**Calculated density, elastic constant C33, maximum zone-centre phonon frequency without LO shift and elastic constant C12 for crystals that contain cobalt**

The following table contains calculated values: the density, elastic constant C33, maximum zone-centre phonon frequency without LO shift and elastic constant C12 of 13 crystals that contain cobalt, obtained with PET-OMat-S in UPET 0.3.1.

```
crystal               density (g/cm³)  C33 (GPa)  max. phonon at Γ, no LO shift (cm⁻¹)  C12 (GPa)
NbAl2Co8Ag (P3m1)               8.078        256                                 368.6     124.82
TaAlCoNi (P4mm)                10.392        264                                 327.5     146.60
Co2Pd2SiGe (P-6m2)              9.031        272                                 312.5     335.68
CoRuAs (P4/nmm)                 9.811        398                                 309.4     159.46
DyFeCo4 (P-6m2)                 9.066        249                                 293.9      87.59
Co7Pd3 (P3m1)                   9.807        312                                 287.2     137.19
MnFe2Co3 (P4/mmm)               8.660        188                                 279.6      27.58
Co3IrRu3 (P3m1)                12.447        438                                 277.6     155.11
Ga3Fe3Co4Ni2 (P-3m1)            8.560        336                                 257.6     132.62
MnCoPt2 (P3m1)                 14.749        261                                 254.5     155.08
Co4Ni3W (P-4m2)                10.888        291                                 250.1     163.06
Nb2CoCuSn2 (P3m1)               8.760        139                                 225.5     119.38
La3Co2 (R-3)                    7.164         55                                 135.6      45.51
```

In general, a higher elastic constant C12 goes together with a higher elastic constant C33. Compare Co2Pd2SiGe with Co3IrRu3. The elastic constant C12 is higher for Co2Pd2SiGe (335.68 GPa, against 155.11 GPa), while the elastic constant C33 of Co2Pd2SiGe is lower (272 GPa, against 438 GPa). The elastic constant C33 is highest for Co3IrRu3, at 438 GPa, and lowest for La3Co2, at 55 GPa. Co3IrRu3 (elastic constant C12 155.11 GPa, elastic constant C33 438 GPa) and MnCoPt2 (elastic constant C12 155.08 GPa, elastic constant C33 261 GPa) agree closely in the first property and differ clearly in the second.